## Calculated degree of spin polarisation near the Fermi level and Fermi velocity of crystals of two elements

We report the degree of spin polarisation near the Fermi level and Fermi velocity of 15 crystals of two elements, calculated at the PBEsol level with FLEUR MaX-R8.1. The geometries used here were obtained from earlier relaxations with LDA.

```
crystal,structure,degree of spin polarisation (%),mean Fermi velocity (×10⁵ m/s)
MnIr,P4/mmm,12.3,4.93
Co2Pd,CdI2 type,58.4,3.95
FeCo,CsCl type,59.7,3.69
CoPd,R-3m,73.2,3.65
NiPt,R-3m,62.0,3.43
GdSc,CsCl type,8.1,3.30
FeO,rock salt,64.9,3.23
MnFe,CsCl type,54.3,3.19
NiPd,R-3m,74.1,2.98
CoAg,WC type,73.6,2.94
FeNi,CsCl type,79.0,2.62
TmHg,CsCl type,87.0,0.91
TmCd,CsCl type,85.1,0.89
TmZn,CsCl type,85.7,0.84
ErCd,CsCl type,92.7,0.49
```

On the whole, the data show an inverse tendency, with a lower Fermi velocity mostly found alongside a higher degree of spin polarisation near the Fermi level. One exception is CoPd relative to MnFe. The degree of spin polarisation near the Fermi level is 73.2 % for CoPd and 54.3 % for MnFe, but the Fermi velocity of CoPd, 3.65 ×10⁵ m/s, is higher than the 3.19 ×10⁵ m/s of MnFe.

The tendency is broken too by Co2Pd relative to GdSc: despite the higher degree of spin polarisation near the Fermi level of Co2Pd (58.4 %, against 8.1 % for GdSc), the Fermi velocity of Co2Pd (3.95 ×10⁵ m/s) is higher than that of GdSc (3.30 ×10⁵ m/s). The 3 crystals that contain thulium have a mean degree of spin polarisation near the Fermi level of 85.9 %, compared with 59.4 % for the remainder.